### Density of states near the Fermi level and Fermi velocity of crystals of the CsCl type

Calculations with TPSS in Quantum ESPRESSO 7.5 gave the density of states near the Fermi level and Fermi velocity of 6 crystals of the CsCl type, which are listed in the table. Before these calculations, all structures were relaxed with PBE. Unlike the other columns, the mean atomic mass came directly from the formula of each crystal.

```json
[
  {"crystal": "TiOs", "mean atomic mass (u)": 119, "DOS within 0.2 eV of the Fermi level (states/eV per atom)": 0.2, "mean Fermi velocity (×10⁵ m/s)": 7.34},
  {"crystal": "TiRu", "mean atomic mass (u)": 74, "DOS within 0.2 eV of the Fermi level (states/eV per atom)": 0.2, "mean Fermi velocity (×10⁵ m/s)": 7.16},
  {"crystal": "TiCo", "mean atomic mass (u)": 53, "DOS within 0.2 eV of the Fermi level (states/eV per atom)": 0.7, "mean Fermi velocity (×10⁵ m/s)": 3.91},
  {"crystal": "TiFe", "mean atomic mass (u)": 52, "DOS within 0.2 eV of the Fermi level (states/eV per atom)": 0.2, "mean Fermi velocity (×10⁵ m/s)": 5.01},
  {"crystal": "NiSi", "mean atomic mass (u)": 43, "DOS within 0.2 eV of the Fermi level (states/eV per atom)": 0.3, "mean Fermi velocity (×10⁵ m/s)": 6.75},
  {"crystal": "NaS", "mean atomic mass (u)": 28, "DOS within 0.2 eV of the Fermi level (states/eV per atom)": 0.9, "mean Fermi velocity (×10⁵ m/s)": 4.85}
]
```

In most pairs of crystals, the one with the higher density of states near the Fermi level had the lower Fermi velocity. NiSi and TiFe did not fit this. The density of states near the Fermi level of NiSi was higher (0.3 states/eV per atom against 0.2 states/eV per atom), but its Fermi velocity, 6.75 ×10⁵ m/s, was higher than the 5.01 ×10⁵ m/s of TiFe. The Fermi velocity was highest for TiOs and lowest for TiCo, with values of 7.34 ×10⁵ m/s and 3.91 ×10⁵ m/s.